For 16 bismuth-doped crystals that contain sulfur, the change in volume per atom, distance to the site's neighbours and maximum gap near the Fermi level given below were obtained from r2SCAN calculations performed in the unnamed plane-wave code.

```
crystal       crystal structure                      defect  change in volume (%)  mean distance to neighbours (Å)  max. gap near the Fermi level (eV)
Ag3AsS4                  Pmn2_1  Bi-doped, cell of 32 atoms                   2.6                            2.497                                 0.9
Sn2PbSe2S                  P3m1  Bi-doped, cell of 24 atoms                  −0.1                            2.949                                 0.3
ZnS                         R3m  Bi-doped, cell of 30 atoms                   3.7                            2.778                                 1.3
Cd4Te3S                    Pmm2  Bi-doped, cell of 32 atoms                   0.3                            2.830                                 0.6
Mg7ZnS8                    Cmmm  Bi-doped, cell of 48 atoms                   2.7                            2.724                                 2.4
SnPb5Te4S2                   Pm  Bi-doped, cell of 24 atoms                  −0.7                            3.107                                 0.5
AlCuHg2S4                   I-4  Bi-doped, cell of 40 atoms                   1.5                            2.772                                 0.8
Y2CdS4                   spinel  Bi-doped, cell of 28 atoms                   2.0                            2.697                                 1.7
KAuS                       Cmcm  Bi-doped, cell of 24 atoms                   4.1                            2.655                                 1.3
Zn2CdHgSe2S2                 Pm  Bi-doped, cell of 32 atoms                   1.4                            2.774                                 1.2
Sc2S3                      Fddd  Bi-doped, cell of 40 atoms                   1.8                            2.973                                 0.3
Zn3TeSeS                   P3m1  Bi-doped, cell of 36 atoms                   2.6                            2.685                                 0.8
Mg2InCuS4                 I-42m  Bi-doped, cell of 32 atoms                   2.9                            2.738                                 0.5
BeS                 zinc blende  Bi-doped, cell of 54 atoms                   2.2                            2.390                                 1.8
Pb3SeS2                  I4/mmm  Bi-doped, cell of 30 atoms                   1.1                            3.125                                 0.4
SiS2                      I-42d  Bi-doped, cell of 48 atoms                   3.0                            2.586                                 1.8
```

For the 3 crystals that contain lead, the maximum gap near the Fermi level averages 0.4 eV. The other crystals average 1.2 eV. For the majority of entries, a larger maximum gap near the Fermi level is accompanied by a smaller distance to the site's neighbours. Bi-doped Mg7ZnS8 and Bi-doped Ag3AsS4 depart from this tendency. Bi-doped Mg7ZnS8 has the larger maximum gap near the Fermi level (2.4 eV against 0.9 eV), yet its distance to the site's neighbours (2.724 Å) is larger than that of Bi-doped Ag3AsS4 (2.497 Å).